Computed lattice parameter b, lattice parameter a and band gap for crystals of space group Pnma

For 6 crystals of space group Pnma, we calculated the lattice parameter b, lattice parameter a and band gap with SCAN, using VASP. The results are collected in the table below. The mean atomic mass listed alongside is simply derived from each formula.

| crystal | b (Å) | a (Å) | band gap (eV) | mean atomic mass (u) |
|---|---|---|---|---|
| BaO2 | 5.364 | 8.58 | 4.1 | 56 |
| KPbBr3 | 4.506 | 8.50 | 3.6 | 97 |
| CsPbBr3 | 4.567 | 9.81 | 3.2 | 116 |
| RbPbBr3 | 4.555 | 9.46 | 3.1 | 106 |
| Cs2O | 5.349 | 7.04 | 2.3 | 94 |
| TiSi | 3.626 | 6.50 | 0.0 | 38 |

The mean atomic mass and the lattice parameter a largely go together in this set: a higher mean atomic mass usually comes with a larger lattice parameter a. One departure concerns KPbBr3 and BaO2. With 97 u, KPbBr3 has a higher mean atomic mass than BaO2 with 56 u, but its lattice parameter a is smaller: 8.50 Å compared with 8.58 Å.